### Lattice parameter a and formation energy across crystals of space group Im-3m

This screening covered 8 crystals of space group Im-3m. Their lattice parameter a and formation energy were computed with PBEsol in ABINIT and are collected in the table.

| crystal | a (Å) | formation energy (eV/atom) |
|---|---|---|
| Nb3W5 | 6.39 | -0.06 |
| TaW7 | 6.33 | -0.05 |
| TiW7 | 6.30 | -0.07 |
| V3Mo5 | 6.13 | -0.12 |
| V7Pt | 5.94 | -0.23 |
| V7Rh | 5.91 | -0.18 |
| Se3S | 5.46 | 0.18 |
| SeS3 | 5.22 | 0.33 |

Across the table, the formation energy does not follow the lattice parameter a in any obvious way. For the other crystals the mean formation energy is 0.07 eV/atom, whereas the 3 crystals that contain vanadium average -0.18 eV/atom.